For 6 crystals of the CsCl type that contain bismuth, I ran PBEsol calculations in VASP 6.6.1 and collected the density, density of states near the Fermi level and lattice parameter a in the table below.

| crystal | density (g/cm³) | DOS within 0.2 eV of the Fermi level (states/eV per atom) | a (Å) |
|---|---|---|---|
| PtBi | 16.09 | 0.4 | 3.47 |
| ThBi | 12.48 | 1.0 | 3.89 |
| PbBi | 11.45 | 0.6 | 3.92 |
| InBi | 9.61 | 0.6 | 3.82 |
| GaBi | 9.46 | 0.6 | 3.66 |
| LiBi | 7.92 | 0.3 | 3.56 |

There is a tendency for the density of states near the Fermi level to be higher where the lattice parameter a is larger. Compare PbBi with ThBi: at 3.92 Å against 3.89 Å, the lattice parameter a of PbBi is larger, while its density of states near the Fermi level of 0.6 states/eV per atom is lower than the 1.0 states/eV per atom of ThBi.